# Calculated maximum atomic spin moment and gap between filled and empty levels for point defects in crystals that contain hafnium

The table below lists maximum atomic spin moment and gap between filled and empty levels for 9 point defects in crystals that contain hafnium, all calculated with vdW-DF-cx in SIESTA 5.4.2. All geometries had been relaxed with PBE before this step.

```
crystal    crystal structure                                            defect  max. spin moment of an atom (μB)  gap between filled and empty levels (eV)
ZrHfO4                 I-4m2                        Bi-doped, cell of 30 atoms                               0.2                                     0.188
HfTiPb2O6               Pmm2                                           8.33% F                               0.4                                     0.000
HfSi3O8                   P2        Si vacancy (site 3 of 3), cell of 23 atoms                               0.5                                     0.000
HfTiSi2O8              I-4m2                         P-doped, cell of 36 atoms                               0.7                                     0.381
Hf2SiGeO8                I-4        Hf vacancy (site 1 of 2), cell of 23 atoms                               0.7                                     0.000
Zr3HfO8                P-42m                        Nb-doped, cell of 24 atoms                               0.7                                     0.057
Cs2HfCl6               Fm-3m                         S-doped, cell of 36 atoms                               0.8                                     0.000
Hf2VAlO8                 I-4  V-on-Hf antisite (site 1 of 2), cell of 24 atoms                               0.8                                     0.185
HfGeO4                  Cmmm                      Ge vacancy, cell of 23 atoms                               1.0                                     0.083
```

We see no clear connection between gap between filled and empty levels and maximum atomic spin moment for these crystals. The gap between filled and empty levels of Bi-doped ZrHfO4 (0.188 eV) is almost that of the V-on-Hf antisite in Hf2VAlO8 (0.185 eV), while the maximum atomic spin moment is 0.2 μB for Bi-doped ZrHfO4 and 0.8 μB for the V-on-Hf antisite in Hf2VAlO8.